The mean nearest-neighbour distance and surface energy shown here for 12 films that contain platinum are calculated values. UPET was used, with PET-OMat-S as the method.

| crystal | crystal structure | film | mean nearest-neighbour distance (Å) | surface energy (J/m²) |
|---|---|---|---|---|
| CoNi2Pt2(010) | Imm2 | 5.4 Å | 2.468 | 2.193 |
| Co2Pt3Rh(101) | P4/mmm | 7.9 Å | 2.529 | 2.147 |
| NiPt(110) | P4/mmm | 9.6 Å | 2.607 | 2.130 |
| FePt(11-20) | R-3m | 9.4 Å | 2.640 | 2.098 |
| PdPt(110) | P4/mmm | 13.6 Å | 2.756 | 1.753 |
| Zr2NiPt(010) | Amm2 | 5.1 Å | 2.660 | 1.700 |
| VPt3(111) | Cu3Au type | 6.8 Å | 2.721 | 1.627 |
| PtIrSiGe(010) | P2_1/m | 5.4 Å | 2.395 | 1.492 |
| Pt2Ge3(100) | Pnma | 8.2 Å | 2.477 | 1.479 |
| NiPtSi2(100) | Pmn2_1 | 5.2 Å | 2.313 | 1.465 |
| AuPt(101) | P4/mmm | 9.1 Å | 2.739 | 1.249 |
| Pt2Si3(11-20) | P6_3/mmc | 7.9 Å | 2.408 | 1.125 |

The surface energy of CoNi2Pt2(010), 2.193 J/m², is the highest value in the table. At the other end, 1.125 J/m² is obtained for Pt2Si3(11-20). No clear relation between mean nearest-neighbour distance and surface energy is seen in this table. PdPt(110) and AuPt(101) have nearly the same mean nearest-neighbour distance (2.756 Å and 2.739 Å) but clearly different surface energy values (1.753 J/m² and 1.249 J/m²).